Crystals of space group R3m and their calculated effective electron mass and minimum direct gap

The following table presents calculated values of the effective electron mass and minimum direct gap for 6 crystals of space group R3m. The calculations were performed in VASP with PW91. Structural relaxation had been carried out beforehand with PBEsol, and the resulting structures were used without further change. Whereas the other quantities were calculated, the mean atomic mass is fixed by the chemical formula.

```
crystal     mean atomic mass (u)  electron mass (mₑ)  minimum direct gap (eV)
ScAlN2                      25.0                 1.9                    3.206
Zr2CoAuSn2                 112.6                 1.2                    0.960
Zr2AuRhSn2                 120.0                 1.0                    1.149
BaTiO3                      46.6                 1.0                    2.527
Ti2Pt2SiGe                  97.8                 0.5                    1.188
Al2CS                       24.5                 0.3                    1.784
```

Crystals with a higher mean atomic mass tend to have a smaller minimum direct gap, although the relation is not strict. The tendency does not hold for ScAlN2 and Al2CS. The mean atomic mass is 25.0 u for ScAlN2 and 24.5 u for Al2CS, but the minimum direct gap of ScAlN2, 3.206 eV, is larger than the 1.784 eV of Al2CS. The largest minimum direct gap in the table belongs to ScAlN2, at 3.206 eV, while the smallest is that of Zr2CoAuSn2, at 0.960 eV.